The calculations cover 6 crystals of space group P6_3/mmc. They were run with optB88-vdW in SIESTA. The table collects the resulting band gap, elastic constant C33 and elastic constant C12.

| crystal | band gap (eV) | C33 (GPa) | C12 (GPa) |
|---|---|---|---|
| WTe2 | 0.830 | 75.83 | 38 |
| NaNbO2 | 1.459 | 257.11 | 108 |
| MoTe2 | 0.708 | 31.90 | 39 |
| GaP | 0.404 | 22.50 | 78 |
| RbZnCl3 | 4.157 | 57.59 | 16 |
| BP | 0.000 | 39.35 | 111 |

- Of all crystals in the table, RbZnCl3 has the largest band gap, at 4.157 eV. The smallest band gap belongs to BP, at 0.000 eV.
- Crystals with a higher elastic constant C12 mostly have a smaller band gap. This is a tendency, not a strict rule.
- An exception appears with NaNbO2 and MoTe2. Of the two, NaNbO2 has the higher elastic constant C12: 108 GPa versus 39 GPa. Its band gap, however, is larger: 1.459 eV versus 0.708 eV.